### Results for crystals of space group Cmcm: density and volume per atom

The following table holds density and volume per atom of 10 crystals of space group Cmcm, as computed with PBE+D3(BJ) in the unnamed code. We take the mean atomic mass from the formula, not from the calculations.

| crystal | mean atomic mass (u) | density (g/cm³) | volume per atom (Å³) |
|---|---|---|---|
| TiB | 29 | 4.74 | 10.3 |
| Cu | 64 | 8.88 | 11.9 |
| TiSi2 | 35 | 4.21 | 13.7 |
| Al | 27 | 2.69 | 16.7 |
| Ge | 73 | 6.50 | 18.6 |
| GeS | 52 | 4.21 | 20.6 |
| SnSe | 99 | 6.35 | 25.9 |
| PbSe | 143 | 8.47 | 28.1 |
| LaI3 | 130 | 5.68 | 38.0 |
| Rb | 85 | 1.65 | 86.2 |

The volume per atom spans from 10.3 Å³ for TiB to 86.2 Å³ for Rb. We see a general tendency for a higher mean atomic mass to go with a larger volume per atom. Compare Cu with Al: the mean atomic mass of Cu is higher (64 u against 27 u), and still its volume per atom is smaller, at 11.9 Å³ against 16.7 Å³.